This data set lists the density of states near the Fermi level, distance to the site's neighbours and change in volume per atom of 8 point defects in crystals that contain palladium. All values were calculated with LDA in the unnamed plane-wave code.

```
crystal     crystal structure                      defect  DOS within 0.4 eV of the Fermi level (states/eV per atom)  mean distance to neighbours (Å)  change in volume (%)
LaPd2As2               I4/mmm  Au-doped, cell of 25 atoms                                                        0.4                             2.59                 1.052
CoNiPd2Ge4                 Pm                    6.25% Ga                                                        0.3                             2.56                −0.138
La7PdRuTe2                 Cm                    16.7% Cl                                                        1.0                             3.16                −1.458
Co2Ni2Pd                 I4mm  Ag-doped, cell of 25 atoms                                                        1.2                             2.59                 2.176
PdPtSi2                Pmc2_1  As-doped, cell of 32 atoms                                                        0.3                             2.64                 0.965
CoPdIr2Si8               Cmmm  Pt-doped, cell of 24 atoms                                                        0.2                             2.47                 0.391
NiPdSi                  P-62m                    16.7% Pt                                                        0.2                             2.62                 0.282
Co3Pd                    Pmm2  In-doped, cell of 32 atoms                                                        1.0                             2.58                 1.062
```

The density of states near the Fermi level of a crystal here gives little indication of its distance to the site's neighbours. Of the crystals listed, Pt-doped CoPdIr2Si8 has the smallest distance to the site's neighbours (2.47 Å) and La7PdRuTe2 with 16.7% Cl the largest (3.16 Å).